# Minimum direct gap and effective electron mass of crystals of four elements

These 9 crystals of four elements are listed with their minimum direct gap and effective electron mass, which we calculated with rSCAN in VASP. The crystal structures were relaxed beforehand with LDA, a different method from the one used here. Unlike the other columns, the mean atomic mass is fixed by the formula rather than calculated.

```
crystal             minimum direct gap (eV)  electron mass (mₑ)  mean atomic mass (u)
BaZr2PbO6 (Pmm2)                        4.2                0.68                    62
Li5InTeN2 (P4/mmm)                      1.3                0.24                    34
MgZn3HgS5 (R3m)                         1.6                0.20                    58
ZnCu2SiS4 (I-42m)                       1.8                0.25                    44
MgZn3PbS5 (R3m)                         1.4                1.07                    59
Sr4SiIBr3 (P-43m)                       0.5                0.18                    83
Al3GaIn2N6 (P3m1)                       3.0                0.36                    39
La2SnPbO6 (R3)                          3.2                1.66                    70
Ge2SnTe2Se (P3m1)                       0.3                0.20                   100
```

Sort by minimum direct gap and the effective electron mass mostly climbs along, though a few crystals step out of line. ZnCu2SiS4 breaks this: its minimum direct gap is larger than that of MgZn3PbS5, 1.8 eV against 1.4 eV, yet its effective electron mass is smaller, 0.25 mₑ against 1.07 mₑ. The largest effective electron mass belongs to La2SnPbO6, at 1.66 mₑ, and the smallest effective electron mass to Sr4SiIBr3, at 0.18 mₑ.